Point defects in crystals that contain lithium and their density of states near the Fermi level and substitution energy

We calculated density of states near the Fermi level and substitution energy for 11 point defects in crystals that contain lithium with PBEsol, using VASP, and put the results in the table below.

```
crystal	crystal structure	defect	DOS within 0.4 eV of the Fermi level (states/eV per atom)	substitution energy (eV)
CaLi2	cubic Laves	Ba-doped, cell of 24 atoms	0.78	0.21
Li4RhH4	I4/m	N-doped, cell of 36 atoms	0.13	0.03
LiGaPdCl6	P-31c	Si-doped, cell of 36 atoms	0.48	-0.11
LiGaAg2	Heusler	Hg-doped, cell of 32 atoms	0.27	0.38
LiMoC2	R-3m	W-doped, cell of 28 atoms	0.37	-0.15
Li6Tl5Cd	P3m1	Sn-doped, cell of 36 atoms	0.33	-0.29
Li2CdSiGe2	R3m	Pb-doped, cell of 24 atoms	0.27	1.89
LiTlNi2	P6_3/mmc	Ag-doped, cell of 24 atoms	0.73	0.77
LiAgOs2O6	R32	C-doped, cell of 40 atoms	0.55	3.48
Li2AlAg	F-43m	Pb-doped, cell of 32 atoms	0.32	-0.12
Li4MgHg2Ge	R3m	Ag-doped, cell of 32 atoms	0.25	0.33
```

C-doped LiAgOs2O6 has the highest substitution energy here, 3.48 eV. At the other end is Sn-doped Li6Tl5Cd, with −0.29 eV. There's no obvious trend connecting substitution energy with density of states near the Fermi level in these data. The defect energies are for neutral defects, with atoms exchanged with the pure elements.